**Notes on boron-doped crystals: distance to the site's neighbours, substitution energy and change in volume per atom**

Here are 9 boron-doped crystals. For each one we give the distance to the site's neighbours, substitution energy and change in volume per atom, calculated with PET-MAD-S 1.6 in UPET 0.3.1.

| crystal | crystal structure | defect | mean distance to neighbours (Å) | substitution energy (eV) | change in volume (%) |
|---|---|---|---|---|---|
| Si2GeC | P3m1 | B-doped, cell of 48 atoms | 2.06 | -0.59 | 0.853 |
| Si3Ge2 | Imm2 | B-doped, cell of 30 atoms | 2.10 | 0.55 | -2.886 |
| Ti7WC4 | R3m | B-doped, cell of 24 atoms | 2.15 | 1.63 | 1.247 |
| TaC | zinc blende | B-doped, cell of 32 atoms | 2.15 | 1.24 | 0.569 |
| Ge | P6_3/mmc | B-doped, cell of 32 atoms | 2.17 | 0.81 | -3.419 |
| Nb2C | CdI2 type | B-doped, −1% biaxial strain in the (0001) plane, cell of 27 atoms | 2.22 | 0.45 | 0.042 |
| Si2Sn | P-3m1 | B-doped, cell of 24 atoms | 2.23 | 0.43 | -3.464 |
| ZrHf2CN2 | P3m1 | B-doped, cell of 24 atoms | 2.31 | 0.98 | 1.076 |
| Lu6ZnSnC2 | P4/mmm | B-doped, cell of 30 atoms | 2.40 | 1.53 | 1.194 |

Compare the change in volume per atom with the substitution energy. On the whole, a larger change in volume per atom comes with a higher substitution energy. B-doped Si2GeC and B-doped Ge break the pattern. B-doped Si2GeC has the larger change in volume per atom, at 0.853 % against -3.419 %. Its substitution energy, -0.59 eV, is lower than the 0.81 eV of B-doped Ge. The largest change in volume per atom belongs to B-doped Ti7WC4 (1.247 %). The smallest change in volume per atom belongs to B-doped Si2Sn (-3.464 %).

Each defect is neutral. Its energy is counted for atoms exchanged with the pure elements.